The following table gives calculated lattice parameter c, density and minimum optical phonon frequency for 13 crystals of the WC type. The calculations used LDA and were carried out in VASP.

```
crystal   c (Å)  density (g/cm³)  min. optical phonon at Γ (cm⁻¹)
ZrHf     5.0277           10.490                            72.75
AgMo     4.8403           10.914                           100.56
NiAg     4.3035           10.512                           103.19
CoAg     4.3920           10.438                           105.56
CuIr     4.2357           16.556                           108.83
CuRh     4.2208           11.151                           109.74
MgZn     4.3761            4.362                           138.93
RhW      4.3800           16.689                           145.68
AlCu     3.9885            5.835                           180.66
HfTe     3.8128           11.434                           184.63
HfS      3.3801           10.720                           320.59
WN       2.8662           16.471                           485.88
NbN      2.8408            8.459                           535.45
```

In this table, lattice parameter c and density show no clear relation to each other. Of the crystals listed, RhW has the highest density (16.689 g/cm³) and MgZn has the lowest density (4.362 g/cm³).